**Calculated formation energy, lattice parameter a and density of crystals of space group Amm2 that contain oxygen**

Included here are 6 crystals of space group Amm2 that contain oxygen, each with its formation energy, lattice parameter a and density. The calculations were carried out in GPAW at the PBE+D3(BJ) level.

\begin{tabular}{lrrr}
\hline
crystal & formation energy (eV/atom) & a (Å) & density (g/cm³) \\
\hline
ZrGePb2O6 & -1.9721 & 3.989 & 8.1 \\
Sn3PbO4 & -1.3042 & 3.924 & 7.2 \\
Bi4BrCl3O4 & -1.3624 & 3.908 & 7.8 \\
MgSn3O4 & -1.5737 & 3.895 & 5.4 \\
CdNiO4 & -0.2896 & 3.700 & 6.1 \\
MgZn2CdO4 & -1.5882 & 3.340 & 5.1 \\
\hline
\end{tabular}

In most cases, the entries with a higher density are also those with a larger lattice parameter a. The trend does not hold for Bi4BrCl3O4 and Sn3PbO4. Although Bi4BrCl3O4 has the higher density of the two (7.8 g/cm³ versus 7.2 g/cm³), its lattice parameter a of 3.908 Å is smaller than that of Sn3PbO4 (3.924 Å).

Calculations of this kind cannot tell whether every crystal listed here can be made. Some are known only as theoretical structures.